Crystals that contain niobium: Young's modulus and Poisson's ratio

The Young's modulus and Poisson's ratio in this table were calculated for 10 crystals that contain niobium with PBEsol. The calculations were run in VASP.

```
crystal    structure  Young's modulus (GPa)  Poisson's ratio
TaNbV2O10         Pm                    129           0.3546
Nb3V3CoRh         R3                    248           0.3113
Nb2AsP3           Cm                    260           0.2260
NbS           I4_1md                    269           0.2767
NbMoN           P3m1                    278           0.3214
Rb2TaNbO6      Fm-3m                    312           0.2317
NbCrC           P3m1                    322           0.2756
Nb2BAs      P6_3/mmc                    326           0.2349
NbVN2          P-6m2                    576           0.2180
Nb2WCN2         Amm2                    596           0.2220
```

The Young's modulus and the Poisson's ratio tend to move in opposite directions: a higher Young's modulus usually comes with a lower Poisson's ratio. Not every pair follows the pattern. For NbCrC and Nb2AsP3, the Young's moduli are 322 GPa and 260 GPa, so NbCrC has the higher Young's modulus, yet the Poisson's ratios are 0.2756 and 0.2260, and the Poisson's ratio of NbCrC is the higher one.